Below we give the degree of spin polarisation near the Fermi level, net spin moment per atom and mean nearest-neighbour distance for 10 crystals of space group Pm-3m, as calculated with PBE in VASP 6.6.1.

| crystal | degree of spin polarisation (%) | net moment per atom (μB) | mean nearest-neighbour distance (Å) |
|---|---|---|---|
| Fe3PdN | 68.7 | 1.6 | 2.0889 |
| Mn3GaN | 29.8 | 0.6 | 2.0425 |
| Mn3SnN | 5.6 | 0.6 | 2.0970 |
| AlFe3C | 62.3 | 0.6 | 2.0321 |
| Mn3AlN | 26.0 | 0.6 | 2.0399 |
| NdB6 | 96.3 | 0.5 | 1.8494 |
| Gd3ZnC | 24.0 | 4.5 | 2.6743 |
| Mn3ZnC | 45.2 | 1.4 | 2.0949 |
| Mn3GaC | 40.0 | 0.8 | 2.0623 |
| Gd3TiC | 16.2 | 5.1 | 2.7107 |

Of all entries, Gd3TiC shows the largest mean nearest-neighbour distance, at 2.7107 Å, while NdB6 shows the smallest mean nearest-neighbour distance, at 1.8494 Å. The net spin moment per atom and the mean nearest-neighbour distance follow a common trend: where the net spin moment per atom is larger, the mean nearest-neighbour distance is usually larger too. Compared with Mn3SnN, Mn3GaC has a larger net spin moment per atom (0.8 μB against 0.6 μB), yet a smaller mean nearest-neighbour distance (2.0623 Å against 2.0970 Å), contrary to the trend.